Each of the 10 crystals of three elements in the table was calculated with PBE in VASP, and the columns give the resulting mean nearest-neighbour distance and net spin moment per atom.

| crystal | structure | mean nearest-neighbour distance (Å) | net moment per atom (μB) |
|---|---|---|---|
| Ta2CrN3 | Immm | 2.13 | 0.448 |
| CoNiPd | P3m1 | 2.51 | 0.932 |
| ZrFeH2 | Cmmm | 1.92 | 0.000 |
| FeCo2Ni | R-3m | 2.50 | 1.601 |
| TiGa3O6 | R3 | 1.97 | 0.091 |
| Fe2PdPt5 | Fmmm | 2.71 | 0.962 |
| GdNiSb | half-Heusler | 2.78 | 2.333 |
| Fe2CoPd | Cmmm | 2.61 | 1.860 |
| Mg2MnB6 | C2/m | 1.96 | 0.299 |
| FeNiO3 | R-3 | 1.89 | 0.000 |

- Of all entries, GdNiSb has the largest mean nearest-neighbour distance, 2.78 Å, and FeNiO3 the smallest, 1.89 Å.
- As a tendency, the mean nearest-neighbour distance grows with the net spin moment per atom across these crystals.
- Against this tendency, FeCo2Ni combines a larger net spin moment per atom than CoNiPd (1.601 μB against 0.932 μB) with a mean nearest-neighbour distance that is smaller (2.50 Å against 2.51 Å).